## Calculated gap between filled and empty levels, maximum shift of a host atom and defect formation energy of point defects in crystals that contain bromine

The table lists the gap between filled and empty levels, maximum shift of a host atom and defect formation energy of 7 point defects in crystals that contain bromine. All values were calculated with PBE in VASP.

| crystal | crystal structure | defect | gap between filled and empty levels (eV) | max. shift of a host atom (Å) | defect formation energy (eV) |
|---|---|---|---|---|---|
| Li2BrCl | R-3m | Br-on-Cl antisite, cell of 28 atoms | 5.1 | 0.08 | 0.45 |
| Li3BrCl2 | P3m1 | Cl-on-Br antisite (site 1 of 2), cell of 36 atoms | 5.0 | 0.15 | -0.48 |
| K3BrCl2 | P-3m1 | Cl-on-Br antisite, cell of 36 atoms | 4.5 | 0.08 | -0.31 |
| CaMgAsBr | Pmm2 | As vacancy, cell of 31 atoms | 0.2 | 0.37 | 2.89 |
| NaBr | R-3m | Na interstitial, +1.5% biaxial strain in the (111) plane, cell of 33 atoms | 0.0 | 0.52 | 5.19 |
| Na6BrCl5 | Cmmm | Na vacancy (site 4 of 4), cell of 23 atoms | 0.0 | 0.15 | 4.61 |
| Cu3AgBr4 | P-42m | Ag vacancy, −2% biaxial strain in the (001) plane, cell of 31 atoms | 0.0 | 0.19 | -0.51 |

The 4 crystals that contain chlorine have a mean gap between filled and empty levels of 3.6 eV. For the others, the mean is 0.1 eV. As a tendency, the gap between filled and empty levels is smaller in crystals whose maximum shift of a host atom is larger. This does not hold for every pair. Compare the As vacancy in CaMgAsBr with the Na vacancy in Na6BrCl5. The maximum shift of a host atom is larger for the As vacancy in CaMgAsBr (0.37 Å) than for the Na vacancy in Na6BrCl5 (0.15 Å). Still, the gap between filled and empty levels of the As vacancy in CaMgAsBr is larger, at 0.2 eV against 0.0 eV.